# Crystals of space group P4mm: density, effective hole mass and effective electron mass

The following table gives density, effective hole mass and effective electron mass for each of 6 crystals of space group P4mm, as calculated at the PBEsol level in VASP 6.6.1.

```
crystal     density (g/cm³)  hole mass (mₑ)  electron mass (mₑ)
BaHfS3                 5.67             0.6                 0.2
BaTaNO2                8.71             0.5                 0.5
ZrHfGe2O6              6.23             0.7                 0.6
TaNb2SbO10             4.12             1.5                 0.4
Ba2IBrF2               5.36             1.0                 0.5
TiPbTeO2               7.20             0.5                 0.6
```

Among these crystals, BaTaNO2 has the highest density (8.71 g/cm³), while TaNb2SbO10 has the lowest (4.12 g/cm³). The density and the effective hole mass tend to move in opposite directions: a higher density usually comes with a smaller effective hole mass. An exception is found in ZrHfGe2O6 and BaHfS3. The density is 6.23 g/cm³ for ZrHfGe2O6 and 5.67 g/cm³ for BaHfS3, so ZrHfGe2O6 has the higher density, while its effective hole mass, 0.7 mₑ, is larger than that of BaHfS3, 0.6 mₑ.